Below are calculated values of mean nearest-neighbour distance, longitudinal speed of sound and elastic constant C11 for 8 crystals that contain ruthenium. All calculations used PBEsol in VASP 6.6.1.

| crystal | mean nearest-neighbour distance (Å) | longitudinal speed of sound (km/s) | C11 (GPa) |
|---|---|---|---|
| Ba2RuH6 (Fm-3m) | 1.9649 | 3.80 | 83.5 |
| Sr2RuH6 (Fm-3m) | 1.9258 | 4.70 | 107.3 |
| FeRu2Pb (Heusler) | 2.7031 | 4.92 | 281.0 |
| Hf2RuC (P6_3/mmc) | 2.3854 | 5.02 | 345.7 |
| Ca2RuH6 (Fm-3m) | 1.8861 | 5.90 | 129.4 |
| NbAlRhRu (P4mm) | 2.6027 | 6.14 | 337.7 |
| Mg2RuH6 (Fm-3m) | 1.8188 | 6.56 | 156.6 |
| NiRu (R-3m) | 2.5565 | 6.57 | 506.4 |

Sorting by elastic constant C11 shows a tendency: a higher elastic constant C11 is usually paired with a higher longitudinal speed of sound. The tendency does not hold for Hf2RuC and Mg2RuH6. Although Hf2RuC has the higher elastic constant C11, 345.7 GPa against 156.6 GPa, its longitudinal speed of sound of 5.02 km/s is lower than the 6.56 km/s of Mg2RuH6. Likewise, FeRu2Pb and Ca2RuH6 do not follow the tendency: although the elastic constant C11 of FeRu2Pb (281.0 GPa) is higher than that of Ca2RuH6 (129.4 GPa), the longitudinal speed of sound of FeRu2Pb (4.92 km/s) is lower than that of Ca2RuH6 (5.90 km/s). For Mg2RuH6 156.6 GPa, Ca2RuH6 129.4 GPa, Sr2RuH6 107.3 GPa, Ba2RuH6 83.5 GPa, where one element moves down its group, each step lowers the elastic constant C11. The extremes of elastic constant C11 are 506.4 GPa for NiRu and 83.5 GPa for Ba2RuH6. Mean elastic constant C11: 119.2 GPa for the 4 crystals that contain hydrogen, 367.7 GPa for the rest.